GPAW 26.7.0 calculations with PBE0@PBE gave the band gaps of the 14 crystals of space group R-3m that contain nitrogen tabulated below. The crystal structures were relaxed beforehand with PBEsol. Mean atomic masses follow from the formulas, not from the calculations.

```
crystal,band gap (eV),mean atomic mass (u)
Si5GeN8,4.5,23.2
MgCN2,5.8,16.1
MgPbN2,1.5,64.9
Li4NCl,3.5,12.9
GeSn5N8,2.0,55.6
YAlN2,2.5,36.0
CaCN2,5.6,20.0
Ba2NCl,2.7,81.0
Hf3Sn3N8,3.7,71.7
SiGe5N8,4.1,35.9
GaAlN2,4.4,31.2
MgGeN2,4.3,31.2
Hf5GeN8,2.4,76.9
YGaN2,3.4,46.7
```

As a rule, the band gap is smaller where the mean atomic mass is higher. The tendency fails for Hf3Sn3N8 compared with YAlN2: mean atomic mass 71.7 u against 36.0 u, yet band gap 3.7 eV against 2.5 eV, so its band gap is larger despite its higher mean atomic mass. Another exception concerns GaAlN2, whose mean atomic mass of 31.2 u is higher than the 12.9 u of Li4NCl, but whose band gap of 4.4 eV is larger than the 3.5 eV of Li4NCl.